For this table we took 9 crystals that contain sulfur and ran r2SCAN+D3(BJ) calculations in GPAW 26.7.0 to get their effective hole mass, formation energy and effective electron mass. The mean atomic mass in the table was not a calculated result. It followed directly from the formula.

| crystal | structure | mean atomic mass (u) | hole mass (mₑ) | formation energy (eV/atom) | electron mass (mₑ) |
|---|---|---|---|---|---|
| Ga2CS | R3m | 46 | 0.307 | -0.1824 | 0.329 |
| Ga8TeSe6S | Cm | 74 | 0.319 | -0.6591 | 0.194 |
| In2SeS | Cm | 85 | 0.367 | -0.7015 | 0.285 |
| Sn3Se4S2 | Cm | 82 | 0.476 | -0.4897 | 0.357 |
| WS2 | R3m | 83 | 0.644 | -1.0108 | 0.562 |
| W3Se2S4 | Cm | 93 | 0.697 | -0.8794 | 0.573 |
| WMoSe2S2 | P-6m2 | 84 | 0.769 | -0.8393 | 0.600 |
| WMo3Se2S6 | Pmm2 | 68 | 0.775 | -0.9770 | 0.556 |
| HfPt3Se5S3 | Pm | 105 | 2.199 | -0.7440 | 0.495 |

Ga2CS stood out with the highest formation energy of the set, -0.1824 eV/atom, and WS2 with the lowest formation energy, -1.0108 eV/atom. On the whole, effective electron mass and formation energy pulled in opposite directions here. Where the effective electron mass was larger, the formation energy was mostly lower. Ga2CS and Ga8TeSe6S were among the cases that broke the trend. With 0.329 mₑ, Ga2CS had an effective electron mass that was larger than the 0.194 mₑ of Ga8TeSe6S, and still its formation energy of -0.1824 eV/atom was higher than the -0.6591 eV/atom of Ga8TeSe6S. Likewise, when we put Sn3Se4S2 next to In2SeS, Sn3Se4S2 had the larger effective electron mass at 0.357 mₑ compared with 0.285 mₑ, but for formation energy it was the other way round from what the trend suggested, with -0.4897 eV/atom for Sn3Se4S2 being higher than -0.7015 eV/atom for In2SeS. The 4 crystals that contain tungsten had a mean formation energy of -0.9266 eV/atom, compared with -0.5553 eV/atom for the others.